For this report I calculated the band gap and bulk modulus of 18 crystals of space group Cm that contain phosphorus, using PBEsol in the unnamed plane-wave code, and the results are gathered in the table below.

| crystal | band gap (eV) | bulk modulus (GPa) |
|---|---|---|
| In4SbAs2P | 0.00 | 53.8 |
| AlGa2InSb2AsP | 0.37 | 59.8 |
| Al3InSb2AsP | 0.73 | 60.7 |
| Ga4SbAs2P | 0.00 | 64.8 |
| AlGaIn2As3P | 0.45 | 65.5 |
| Al2In4As3P3 | 0.69 | 66.8 |
| Al3In5As4P4 | 0.64 | 66.9 |
| Al4SbAs2P | 0.80 | 69.3 |
| Al5Ga3As4P4 | 0.38 | 71.2 |
| AlGaIn4P6 | 0.96 | 72.5 |
| ScAlInBP4 | 0.00 | 77.9 |
| Ga5InP6 | 1.35 | 81.2 |
| AlIn2BP4 | 0.20 | 82.3 |
| Al5BP6 | 1.10 | 94.7 |
| Al3InB2P6 | 0.31 | 96.2 |
| CuAgSi4P6 | 0.00 | 99.8 |
| W2P3N | 0.00 | 196.1 |
| B6PN5 | 1.05 | 315.3 |

The bulk modulus is highest for B6PN5, at 315.3 GPa, and lowest for In4SbAs2P, at 53.8 GPa. No clear trend links the band gap to the bulk modulus in this set of results. For Al4SbAs2P 69.3 GPa, Ga4SbAs2P 64.8 GPa, In4SbAs2P 53.8 GPa, where one element moves down a group, each step gives a lower value of the bulk modulus. The 12 crystals that contain aluminium have a mean bulk modulus of 73.7 GPa, whereas the others have a mean of 135.2 GPa.